# Band gap, mean nearest-neighbour distance and density of crystals that contain bromine

This table collects calculated values for 10 crystals that contain bromine. The properties shown are band gap, mean nearest-neighbour distance and density, and every value comes from PBE calculations in VASP.

```
crystal,structure,band gap (eV),mean nearest-neighbour distance (Å),density (g/cm³)
Co2PBr,R3m,0.000,2.2136,5.30
CuAgIBr,R3m,0.671,2.5932,5.32
Cs4NbGaBr12,R-3m,0.369,2.8076,3.88
Na2Ag2BrCl3,Pmm2,2.167,2.8077,3.96
Hg2SbBr,P3m1,0.000,2.8709,7.65
NaBr,P6_3/mmc,3.984,2.9169,2.58
Ce3GaBr3,Pm-3m,0.000,3.0131,5.54
Cs6ZnCdBr10,I-42m,3.255,3.0460,3.82
K5BrCl4,R-3m,4.497,3.2131,2.07
CsBr,CsCl type,4.237,3.8037,4.17
```

There is a tendency in the table: where the density is higher, the band gap is usually smaller. It is a tendency, not a strict law, so some crystals may not follow it. One exception is given by CsBr and Cs4NbGaBr12, with values of density of 4.17 g/cm³ and 3.88 g/cm³ and values of band gap of 4.237 eV and 0.369 eV. Here the crystal with the higher density, CsBr, has the larger band gap. It is instructive to compare Cs4NbGaBr12 with Cs6ZnCdBr10. Their density is almost the same (3.88 g/cm³ and 3.82 g/cm³), yet the band gap is 0.369 eV for Cs4NbGaBr12 and 3.255 eV for Cs6ZnCdBr10.